A look at crystals that contain cobalt through their density of states near the Fermi level and transverse speed of sound

What follows is a table of 6 crystals that contain cobalt. For each, the density of states near the Fermi level and transverse speed of sound come from calculations with PBE, carried out in Quantum ESPRESSO 7.5.

| crystal | structure | DOS within 0.2 eV of the Fermi level (states/eV per atom) | transverse speed of sound (km/s) |
|---|---|---|---|
| CoCu | P4/nmm | 0.857 | 2.806 |
| CoAg | P4/nmm | 0.756 | 2.186 |
| CoGe | CsCl type | 0.615 | 1.985 |
| TiTaAl5Co | P4/mmm | 0.601 | 3.715 |
| TiMnCo2 | Heusler | 0.471 | 3.276 |
| AlCo | CsCl type | 0.435 | 4.228 |

No crystal here exceeds AlCo in transverse speed of sound, which reaches 4.228 km/s, and none falls below CoGe, at 1.985 km/s. The transverse speed of sound and the density of states near the Fermi level are broadly linked in an inverse way, in that crystals with a higher transverse speed of sound mostly show a lower density of states near the Fermi level. Compare CoCu and CoGe: the transverse speed of sound is higher for CoCu (2.806 km/s, against 1.985 km/s), while the density of states near the Fermi level is higher (0.857 states/eV per atom, against 0.615 states/eV per atom).